### Calculated band gap, surface energy, ionisation energy and mean nearest-neighbour distance for films that contain oxygen

For 7 films that contain oxygen, the band gap, surface energy, ionisation energy and mean nearest-neighbour distance were calculated with RPBE in SIESTA, and the results are collected below.

```
crystal       crystal structure    film  band gap (eV)  surface energy (J/m²)  ionisation energy (eV)  mean nearest-neighbour distance (Å)
Ta2O5(010)                 Cmmm  19.7 Å            0.9                   0.48                     5.3                                1.951
In2O3(10-11)               R-3c   4.6 Å            1.0                   0.94                     5.7                                2.130
ZnP2O6(001)                C2/c   7.1 Å            2.0                   0.99                     6.4                                1.597
TiO2(110)                rutile  13.1 Å            2.1                   0.23                     7.0                                1.882
ZrSiO4(110)            I4_1/amd   4.7 Å            3.8                   1.03                     7.5                                1.755
GeO2(0001)               P3_221   5.8 Å            1.8                   1.36                     8.0                                1.746
SiGeO4(110)              I4_1md   4.3 Å            2.8                   0.57                     8.4                                1.773
```

Of the crystals in the table, ZrSiO4(110) has the largest band gap, at 3.8 eV, while Ta2O5(010) has the smallest, at 0.9 eV. Crystals with a larger band gap tend to have a higher ionisation energy as well. TiO2(110) and GeO2(0001) provide a counterexample. The band gap of TiO2(110) is larger (2.1 eV against 1.8 eV), but the ionisation energy of TiO2(110) is lower (7.0 eV against 8.0 eV).